**Crystals that contain platinum and their longitudinal speed of sound, c-axis Drude plasma energy, elastic constant C11 and c-axis product of resistivity and mean free path**

The following table contains calculated values: the longitudinal speed of sound, c-axis Drude plasma energy, elastic constant C11 and c-axis product of resistivity and mean free path of 11 crystals that contain platinum, obtained with PBEsol in VASP.

```
crystal	longitudinal speed of sound (km/s)	c-axis Drude plasma energy (eV)	C11 (GPa)	c-axis product of resistivity and mean free path (×10⁻¹⁶ Ω m²)
AlCuPt2 (P4/mmm)	4.9	4.9	332	16.2
PdPtTe4 (P-3m1)	3.5	4.9	143	14.6
LiPt5 (P6/mmm)	4.3	5.1	261	8.9
FeNiPt (P3m1)	5.2	5.2	399	11.3
MgNbPt2 (P4/mmm)	4.8	5.6	343	12.4
FeNiPt2 (P4/mmm)	4.9	5.8	356	8.7
FePt (P4/mmm)	5.0	6.1	446	10.1
LiFePt2 (P4/mmm)	4.3	6.2	261	7.3
PtSb (NiAs type)	3.9	6.3	182	11.3
PtBi (NiAs type)	3.4	6.5	155	12.0
CoPt (P4/mmm)	5.1	6.6	486	6.8
```

Of the crystals listed, FeNiPt has the highest longitudinal speed of sound, 5.2 km/s, and PtBi the lowest, 3.4 km/s. On the whole, the crystals with the higher elastic constant C11 are also those with the higher longitudinal speed of sound.

An exception is MgNbPt2. Its elastic constant C11 of 343 GPa exceeds the 332 GPa of AlCuPt2, but its longitudinal speed of sound, 4.8 km/s, is lower than that of AlCuPt2, 4.9 km/s. Of the crystals in the table, 4 contain iron. Their mean longitudinal speed of sound is 4.8 km/s, and that of the others 4.3 km/s.